For 7 crystals that contain chlorine, formation energy and band gap were computed. The method was PBE, and the program was GPAW. The table shows the results. The mean atomic mass follows directly from the formula. It was not calculated.

| crystal | structure | mean atomic mass (u) | formation energy (eV/atom) | band gap (eV) |
|---|---|---|---|---|
| CaCl2 | fluorite | 37 | −2.3967 | 4.9 |
| FeCoCl2F2 | Cmmm | 37 | −1.1967 | 0.0 |
| YClO | P4/nmm | 47 | −3.1068 | 5.1 |
| Cs3K2Cl5 | P4/mmm | 65 | −1.9365 | 4.9 |
| Mg2CdBiCl3 | P4/mmm | 68 | −0.9502 | 0.0 |
| CsSr2AsCl2 | P-6m2 | 76 | −1.6983 | 0.5 |
| InTlGeI3Cl3 | R3m | 98 | −0.6676 | 0.2 |

Crystals with a larger band gap mostly have a lower formation energy. InTlGeI3Cl3 does not follow this. Its band gap is larger than that of FeCoCl2F2, 0.2 eV against 0.0 eV. Yet its formation energy is higher: −0.6676 eV/atom against −1.1967 eV/atom.